For 14 films with (001) faces we calculated the surface energy, density of states near the Fermi level and work function with PBEsol in GPAW. The values are set out in the following table.

\begin{tabular}{lrrrrr}
\hline
crystal & crystal structure & film & surface energy (J/m²) & DOS within 0.2 eV of the Fermi level (states/eV per atom) & work function (eV) \\
\hline
HfN(001) & rock salt & 9.0 Å & 1.80 & 0.442 & 2.247 \\
Ti3CN2(001) & Immm & 18.0 Å & 2.94 & 0.363 & 3.002 \\
ScSe(001) & rock salt & 10.8 Å & 0.44 & 0.641 & 3.305 \\
Nb(001) & bcc & 19.6 Å & 2.60 & 1.295 & 3.688 \\
TiPt(001) & Pmma & 19.3 Å & 1.99 & 1.007 & 3.916 \\
Hf2Ag(001) & I4/mmm & 11.8 Å & 2.98 & 1.435 & 3.925 \\
Al12Mo(001) & Im-3 & 11.3 Å & 1.34 & 0.452 & 4.096 \\
TiAl2(001) & Cmcm & 9.4 Å & 1.86 & 0.806 & 4.232 \\
Ni2SiGe(001) & P2\_1/m & 5.7 Å & 1.63 & 0.563 & 4.373 \\
Al4Ni3(001) & C2/m & 9.1 Å & 1.63 & 0.535 & 4.507 \\
GeC(001) & rock salt & 19.5 Å & 0.88 & 0.385 & 4.603 \\
RhTe2(001) & Pa-3 & 6.4 Å & 0.65 & 0.883 & 4.620 \\
MnP(001) & Pnma & 8.7 Å & 2.45 & 0.742 & 4.976 \\
NiB(001) & Cmcm & 8.9 Å & 2.81 & 0.284 & 5.312 \\
\hline
\end{tabular}

In this table there is no clear relationship between work function and surface energy. For work function, the extremes are NiB(001) at 5.312 eV and HfN(001) at 2.247 eV, the former being the largest and the latter the smallest in the table. Splitting the table, the 3 crystals that contain nickel give a mean work function of 4.731 eV and the others 3.874 eV.